The table below lists the substitution energy and density of states near the Fermi level of 6 phosphorus-doped crystals, all calculated with r2SCAN+D3(BJ)-ATM in the unnamed plane-wave code.

```
crystal,crystal structure,defect,substitution energy (eV),DOS within 0.4 eV of the Fermi level (states/eV per atom)
TaSiC2,P3m1,"P-doped, cell of 48 atoms",0.488,0.140
Hf4InN3,P6_3/mmc,"P-doped, cell of 48 atoms",2.696,0.234
Ti5C2N3,C2/m,"P-doped, cell of 30 atoms",2.060,0.338
NbSiC2,P6_3mc,"P-doped, cell of 32 atoms",0.510,0.374
Hf5Te4,I4/m,"P-doped, cell of 27 atoms",-0.488,0.569
BaRuO3,P6_3/mmc,"P-doped, cell of 30 atoms",4.494,0.591
```

No clear relation between density of states near the Fermi level and substitution energy appears in this table. Of all the entries, P-doped BaRuO3 reaches the highest density of states near the Fermi level and P-doped TaSiC2 the lowest density of states near the Fermi level, at 0.591 states/eV per atom and 0.140 states/eV per atom respectively.

Only neutral defects are treated. For their energies, atoms are exchanged with the pure elements.